Listed below are 8 point defects in crystals that contain nitrogen, each with its maximum atomic spin moment and gap between filled and empty levels as calculated with PBE in GPAW 26.7.0.

| crystal | crystal structure | defect | max. spin moment of an atom (μB) | gap between filled and empty levels (eV) |
|---|---|---|---|---|
| Mg2SiSnN4 | C2 | Al-doped, cell of 32 atoms | 0.069 | 0.00 |
| Si3Ge3N8 | R3 | N vacancy (next to 3 Ge), cell of 27 atoms | 0.073 | 0.00 |
| AlN | wurtzite | N vacancy, cell of 47 atoms | 0.108 | 0.24 |
| Si5GeN8 | Pm | Bi-doped, cell of 42 atoms | 0.153 | 0.16 |
| Si3N4 | P6_3/m | N interstitial, cell of 29 atoms | 0.162 | 0.70 |
| ZnAl6SnN8 | Pm | O-doped, cell of 32 atoms | 0.176 | 0.00 |
| CdSiN2 | R3m | Cd vacancy, cell of 27 atoms | 0.189 | 0.00 |
| Sn3N4 | P6_3/m | 6.25% C | 0.245 | 0.02 |

Across these crystals, the maximum atomic spin moment does not follow the gap between filled and empty levels in any evident way.